# Table of band gap, elastic constant C33, volume per atom and maximum zone-centre phonon frequency without LO shift for crystals of three elements

For 7 crystals of three elements, the band gap, elastic constant C33, volume per atom and maximum zone-centre phonon frequency without LO shift were calculated with PBEsol using VASP, and the results are given below.

| crystal | structure | band gap (eV) | C33 (GPa) | volume per atom (Å³) | max. phonon at Γ, no LO shift (cm⁻¹) |
|---|---|---|---|---|---|
| Na2HgI4 | P-42m | 1.9 | 3.8 | 42.1 | 165.06 |
| Pb6SeS5 | P-3m1 | 0.2 | 84.6 | 26.1 | 230.38 |
| TaNbTe8 | P422 | 0.0 | 85.8 | 28.7 | 220.04 |
| Zr2RuSi | P6_3/mmc | 0.0 | 209.6 | 18.4 | 393.08 |
| YIn4N5 | I4/m | 0.6 | 265.8 | 12.9 | 535.55 |
| LuInN2 | I4_1/amd | 1.1 | 319.7 | 12.9 | 498.66 |
| TiTa2N3 | I4/mmm | 0.0 | 704.1 | 10.2 | 647.34 |

The volume per atom and the elastic constant C33 tend to move in opposite directions: a larger volume per atom usually goes with a lower elastic constant C33. TaNbTe8 departs from this pattern relative to Pb6SeS5. Its volume per atom is larger, 28.7 Å³ against 26.1 Å³, while its elastic constant C33 is higher, 85.8 GPa against 84.6 GPa. Averaged over the 3 crystals that contain nitrogen, the elastic constant C33 is 429.9 GPa. For the rest it is 96.0 GPa. The highest elastic constant C33 in the table belongs to TiTa2N3, at 704.1 GPa, and the lowest to Na2HgI4, at 3.8 GPa.